## Maximum atomic spin moment and maximum gap near the Fermi level of point defects in crystals that contain manganese

Calculated with PBE in CP2K: maximum atomic spin moment and maximum gap near the Fermi level for 10 point defects in crystals that contain manganese. Relaxation of the structures was done earlier, with r2SCAN.

| crystal | crystal structure | defect | max. spin moment of an atom (μB) | max. gap near the Fermi level (eV) |
|---|---|---|---|---|
| MnNiO3 | R-3 | O interstitial, cell of 41 atoms | 2.69 | 0.9 |
| K2MnS2 | Ibam | 25% As | 4.45 | 0.5 |
| Cs2MnTe2 | C2/c | K-doped, cell of 30 atoms | 4.54 | 1.9 |
| Sc2MnSe4 | spinel | Sc vacancy, cell of 27 atoms | 4.55 | 0.4 |
| MnS | R-3m | Sb-doped, cell of 28 atoms | 4.56 | 0.7 |
| Rb2MnS2 | Ibam | H interstitial, cell of 31 atoms | 4.67 | 1.0 |
| MnAl2O4 | spinel | Bi-doped, cell of 56 atoms | 4.75 | 2.3 |
| MnCO3 | R-3c | Mn vacancy, cell of 39 atoms | 4.83 | 1.4 |
| MnF2 | P4_2/mnm | Ni-doped, cell of 24 atoms | 4.89 | 1.3 |
| Li4Nb3Mn3Te2O16 | Cm | Li vacancy (site 2 of 4), cell of 27 atoms | 4.93 | 0.2 |

Of all entries, Bi-doped MnAl2O4 has the largest maximum gap near the Fermi level, 2.3 eV, and the Li vacancy in Li4Nb3Mn3Te2O16 the smallest maximum gap near the Fermi level, 0.2 eV. Here maximum atomic spin moment says little about maximum gap near the Fermi level. K-doped Cs2MnTe2 and the Sc vacancy in Sc2MnSe4 have nearly equal maximum atomic spin moment (4.54 μB, 4.55 μB) but clearly different maximum gap near the Fermi level (1.9 eV, 0.4 eV).